Here you will find 9 crystals that contain arsenic, each with its bulk modulus and density. None of these values are measured. They come from PET-OMAD-S calculations run in UPET. Not every crystal here is known to be makeable. These calculations cannot show that, and some of the entries exist only on paper.

| crystal | bulk modulus (GPa) | density (g/cm³) |
|---|---|---|
| B4As3N (P-43m) | 173 | 5.11 |
| Ga2In4As3N3 (Cm) | 86 | 6.14 |
| Al5B2As7 (R3m) | 77 | 3.99 |
| Zn2Si2As3P (C2) | 76 | 4.45 |
| AlGa2As2P (Cm) | 70 | 4.39 |
| Al6SbAs4P (Cm) | 66 | 3.64 |
| In2AsP (F-43m) | 59 | 5.20 |
| AlGa3SbAs3 (Pmm2) | 58 | 5.00 |
| Al3Ga2Sb4As (R3m) | 52 | 4.71 |

The highest density here is that of Ga2In4As3N3, 6.14 g/cm³, and the lowest is that of Al6SbAs4P, 3.64 g/cm³. In this table the bulk modulus and the density show no clear relation. On average, the density is 4.35 g/cm³ for the 5 crystals that contain aluminium, and 5.22 g/cm³ for the rest.